What follows is a table of 11 point defects in crystals that contain indium. The change in volume per atom and distance to the site's neighbours given for each were calculated in Quantum ESPRESSO 7.5 with PBEsol.

| crystal | crystal structure | defect | change in volume (%) | mean distance to neighbours (Å) |
|---|---|---|---|---|
| Ti4AlInC2 | P-6m2 | B-doped, cell of 32 atoms | 0.953 | 2.15 |
| Al7InN8 | P3m1 | 3.57% Cd | 1.279 | 2.16 |
| InP | zinc blende | Ir-doped, cell of 32 atoms | -1.817 | 2.27 |
| AlGa2In3P6 | P3m1 | Si-doped, cell of 36 atoms | -0.253 | 2.31 |
| AlIn5N6 | P3m1 | S-doped, cell of 36 atoms | 3.253 | 2.49 |
| ZnIn2S4 | I-4 | 10% Sn | 0.857 | 2.56 |
| In2SbAs | P3m1 | 25% Zn | -7.074 | 2.56 |
| GaInP2 | R3m | 25% Ge | 2.271 | 2.59 |
| InAs | I-4m2 | 25% Cd, −1.5% biaxial strain in the (001) plane | -0.192 | 2.61 |
| InTe | I4/mcm | 6.25% Zn | -2.541 | 2.70 |
| In2Au | antifluorite | Hg-doped, cell of 24 atoms | 1.727 | 2.92 |

The largest distance to the site's neighbours in the table belongs to Hg-doped In2Au (2.92 Å), the smallest to B-doped Ti4AlInC2 (2.15 Å). The change in volume per atom and the distance to the site's neighbours do not appear to be related in any clear way for these crystals. Taking the 4 crystals that contain aluminium on their own, we find a mean distance to the site's neighbours of 2.28 Å. For the remaining crystals the mean is 2.60 Å.